## Computed formation energy and effective electron mass of crystals of three elements

The data cover 15 crystals of three elements. For each one the table gives the formation energy and effective electron mass. We calculated them with PBE, using VASP 6.6.1.

| crystal | structure | formation energy (eV/atom) | electron mass (mₑ) |
|---|---|---|---|
| Zn6Se5S | Cm | −0.72 | 0.1 |
| BaLi4N2 | I4_1/amd | −0.41 | 0.3 |
| SrCaF4 | R-3m | −3.92 | 0.5 |
| MgZn4O5 | I-4m2 | −1.67 | 0.2 |
| Na3LiBr4 | Pm-3m | −1.62 | 0.3 |
| Mg4CBr4 | I4/mmm | −0.71 | 0.1 |
| Al4Sb3P | Amm2 | −0.22 | 0.1 |
| Hg2As3I | C2/c | −0.11 | 0.1 |
| Si6SnC7 | R3m | −0.03 | 0.4 |
| ScTaO4 | C2/m | −3.20 | 1.0 |
| Ge3Pb2C5 | C2 | 0.85 | 0.1 |
| Ba4Nb2O9 | P-3m1 | −2.90 | 0.8 |
| Sc5GaN6 | Cm | −1.52 | 0.5 |
| Al8AsP7 | Pmm2 | −0.61 | 0.3 |
| SnSiO4 | I-4 | −2.05 | 0.6 |

Crystals with a higher formation energy mostly have a smaller effective electron mass. There are exceptions. Compare Si6SnC7 and Zn6Se5S. Si6SnC7 has the higher formation energy, −0.03 eV/atom against −0.72 eV/atom. But its effective electron mass is larger, 0.4 mₑ against 0.1 mₑ.

4 crystals in the table contain oxygen. Their mean formation energy is −2.46 eV/atom, against −0.82 eV/atom for the rest. The formation energy is highest for Ge3Pb2C5 and lowest for SrCaF4. The values are 0.85 eV/atom and −3.92 eV/atom.